The table lists the substitution energy and distance to the site's neighbours of 10 point defects in crystals that contain titanium, calculated with rev-vdW-DF2 in VASP 6.6.1.

| crystal | crystal structure | defect | substitution energy (eV) | mean distance to neighbours (Å) |
|---|---|---|---|---|
| TiSn2S6 | P-3m1 | Zr-doped, cell of 36 atoms | -2.9 | 2.57 |
| TiSe2 | CdI2 type | Zr-doped, cell of 27 atoms | -0.4 | 2.66 |
| TiCl3 | P6_3/mcm | Zr-doped, cell of 24 atoms | -0.6 | 2.50 |
| TiS2 | CdI2 type | V-doped, +1% biaxial strain in the (0001) plane, cell of 27 atoms | 1.6 | 2.39 |
| TiMoTe2S2 | P-6m2 | P-doped, cell of 24 atoms | 1.1 | 2.47 |
| HfTiTe2Se2 | Pm | As-doped, cell of 24 atoms | 0.8 | 2.59 |
| HfTiSe4 | P-3m1 | Al-doped, cell of 24 atoms | 2.3 | 2.58 |
| Zr2TiSe6 | C2/m | La-doped, cell of 27 atoms | 0.4 | 2.91 |
| TiMoTe4 | P-6m2 | V-doped, cell of 24 atoms | 0.0 | 2.71 |
| ZrTiSeS3 | P3m1 | Sb-doped, cell of 24 atoms | 4.8 | 2.60 |

In this table the substitution energy and the distance to the site's neighbours show no clear relation. The substitution energy is highest for Sb-doped ZrTiSeS3, at 4.8 eV, and lowest for Zr-doped TiSn2S6, at -2.9 eV. For the 5 crystals that contain selenium, the substitution energy averages 1.6 eV. The remaining crystals average -0.2 eV.